For 18 films with (001) faces, we calculated the work function and density of states near the Fermi level with PBEsol, using SIESTA 5.4.2. The results are collected in the table below. We used structures that had previously been relaxed with r2SCAN.

```
crystal,crystal structure,film,work function (eV),DOS within 0.2 eV of the Fermi level (states/eV per atom)
HfGe2(001),Cmcm,7.5 Å,4.160,0.39
CuAg(001),P2_1/m,12.0 Å,4.343,0.29
Co2MoB4(001),Immm,12.3 Å,4.878,0.42
ZrTiSi4(001),C2/m,7.2 Å,4.103,0.42
RhRu(001),C2/m,4.1 Å,4.925,1.55
In2Ni3Bi2(001),C2/m,5.1 Å,4.099,0.79
CuAgSn(001),I4/mmm,6.3 Å,4.137,0.21
NiSi(001),P2_13,8.9 Å,4.708,0.31
Ti2NbN3(001),I4/mmm,6.4 Å,3.078,0.33
W3Mo2(001),C2/m,14.9 Å,3.397,0.66
TaNi3(001),Pmmn,4.5 Å,4.192,0.80
Sr2VO4(001),I4/mmm,18.8 Å,1.337,0.34
YC2(001),I4/mmm,15.4 Å,4.301,0.31
Ni3Se4(001),C2/m,5.3 Å,5.319,0.81
CuPSe(001),Pnma,8.0 Å,4.947,0.56
LaBi(001),rock salt,16.4 Å,3.542,0.12
CoNiB2(001),P2_1/m,10.7 Å,4.344,0.51
LaSi(001),Pnma,12.0 Å,2.417,0.97
```

The density of states near the Fermi level and the work function vary largely independently of each other across the table.